### Computed mean nearest-neighbour distance and density of crystals of space group P3m1 that contain indium

This table gives computed mean nearest-neighbour distance and density for 17 crystals of space group P3m1 that contain indium. The calculations used PBE as implemented in VASP 6.6.1. The mean atomic mass is not a computed result. It follows directly from the chemical formula.

| crystal | mean nearest-neighbour distance (Å) | mean atomic mass (u) | density (g/cm³) |
|---|---|---|---|
| Al2GaInN4 | 1.946 | 36.82 | 5.0 |
| AlGa2In3N6 | 2.011 | 49.58 | 6.0 |
| Ga2In3SbN6 | 2.086 | 57.48 | 6.3 |
| GaIn2AsN2 | 2.203 | 67.05 | 6.1 |
| InAgTeO | 2.402 | 91.57 | 6.5 |
| In3SbAsN | 2.474 | 92.52 | 5.7 |
| GaIn2AsP2 | 2.499 | 72.71 | 4.7 |
| AlGaIn2As3P | 2.517 | 72.76 | 4.7 |
| AlInBiAs | 2.681 | 106.43 | 5.7 |
| GaIn2Sb2As | 2.696 | 102.97 | 5.3 |
| InCuAu | 2.715 | 125.11 | 11.4 |
| AlIn5Sb4As2 | 2.736 | 103.16 | 5.2 |
| Ga5In3Sb8 | 2.739 | 104.20 | 5.3 |
| In2Cu2Au3SnBi | 2.755 | 141.70 | 10.2 |
| In2Pd2Bi | 2.813 | 130.29 | 9.6 |
| In2NiSn | 2.823 | 101.76 | 7.4 |
| YScIn | 3.078 | 82.89 | 5.3 |

Crystals with a larger mean nearest-neighbour distance tend to have a higher mean atomic mass. The trend is not strict. YScIn and AlInBiAs form an exception. YScIn leads in mean nearest-neighbour distance, with 3.078 Å against 2.681 Å. Its mean atomic mass is lower nonetheless, with 82.89 u against 106.43 u. The mean nearest-neighbour distance reaches its maximum of 3.078 Å for YScIn. Its minimum, 1.946 Å, belongs to Al2GaInN4.